# Crystals of space group Pmm2 compared by volume per atom, formation energy and density

Given: the volume per atom, formation energy and density of 12 crystals of space group Pmm2, as calculated with optB86b-vdW in VASP 6.6.1. Only the mean atomic mass is taken from the formula. The calculations do not supply it. Calculations of this kind do not establish that all these crystals can be made, and some are known only on paper.

```
crystal,volume per atom (Å³),mean atomic mass (u),formation energy (eV/atom),density (g/cm³)
SnPbSeS,27.348,109.2,-0.560,6.633
TaCd2SbAs4,28.531,103.4,0.123,6.018
Fe3CoNi5Pt3,12.187,92.1,-0.131,12.549
WMoN2,10.162,77.0,-0.434,12.574
TaW2MoS8,18.257,75.1,-1.059,6.830
Fe3CoNi5Pd3,12.023,69.9,-0.034,9.658
HfTi2TaN4,10.318,63.9,-1.720,10.284
HfTi2MoN4,10.102,53.3,-1.544,8.757
ZrHfTi2N4,10.654,52.7,-1.852,8.211
YScIn2N4,12.879,52.4,-0.939,6.762
TiAlCoCu,13.031,49.3,-0.224,6.287
Ca2TiSnO6,12.659,34.3,-2.843,4.496
```

The largest volume per atom belongs to TaCd2SbAs4, at 28.531 Å³, and the smallest volume per atom to HfTi2MoN4, at 10.102 Å³. As a tendency, the volume per atom is smaller where the density is higher. The tendency does not hold for SnPbSeS against Ca2TiSnO6. With a density of 6.633 g/cm³ against 4.496 g/cm³, SnPbSeS still has a volume per atom of 27.348 Å³, which is larger than the 12.659 Å³ of Ca2TiSnO6. Why is SnPbSeS denser than Ca2TiSnO6 despite its larger volume per atom? Its atoms are heavier on average, 109.2 u against 34.3 u, and density is mean atomic mass divided by volume per atom. Those that contain nitrogen, 5 in all, average 10.823 Å³ in volume per atom. The remaining crystals average 17.719 Å³. SnPbSeS and YScIn2N4 have nearly the same density (6.633 g/cm³ and 6.762 g/cm³), but their volume per atom differs clearly: 27.348 Å³ against 12.879 Å³.